Computed substitution energy, distance to the site's neighbours and change in volume per atom across beryllium-doped crystals

In the following table, 8 beryllium-doped crystals are compared by their substitution energy, distance to the site's neighbours and change in volume per atom, each value calculated with PET-OMAD-S in UPET 0.3.1.

```
crystal    crystal structure                      defect  substitution energy (eV)  mean distance to neighbours (Å)  change in volume (%)
Pt                       fcc  Be-doped, cell of 36 atoms                     -1.24                           2.7033                -0.905
Ru                       hcp  Be-doped, cell of 36 atoms                      0.31                           2.6463                -0.648
Al4BSbAs4                 Cm  Be-doped, cell of 30 atoms                      0.40                           2.3594                -2.098
GaAs             zinc blende  Be-doped, cell of 32 atoms                      0.42                           2.2691                -1.782
LiZrAlPd               F-43m  Be-doped, cell of 32 atoms                      0.52                           2.6725                -0.471
MgGeAs2                I-42d  Be-doped, cell of 40 atoms                      0.71                           2.3196                -2.123
Al3SbAs2                Imm2  Be-doped, cell of 30 atoms                      0.76                           2.3322                -1.751
Al7As5P2                 R3m  Be-doped, cell of 42 atoms                      1.18                           2.2619                -1.117
```

With 1.18 eV, Be-doped Al7As5P2 shows the highest substitution energy of the set, whereas Be-doped Pt, at -1.24 eV, shows the lowest substitution energy. In most cases, a crystal with a higher substitution energy has a smaller distance to the site's neighbours. For Be-doped LiZrAlPd and Be-doped Al4BSbAs4 the tendency does not hold. With 0.52 eV, the substitution energy of Be-doped LiZrAlPd is higher than the 0.40 eV of Be-doped Al4BSbAs4, yet its distance to the site's neighbours, 2.6725 Å, is larger than 2.3594 Å. Another counterexample is provided by Be-doped Al3SbAs2 and Be-doped GaAs. With 0.76 eV, Be-doped Al3SbAs2 has a higher substitution energy than Be-doped GaAs, which has 0.42 eV, but the distance to the site's neighbours of Be-doped Al3SbAs2, 2.3322 Å, is larger than that of Be-doped GaAs, 2.2691 Å. Taken on their own, the 5 crystals that contain arsenic give a mean substitution energy of 0.69 eV, against -0.14 eV for the rest. All defects considered here are neutral. Their energies refer to atoms exchanged with the pure elements.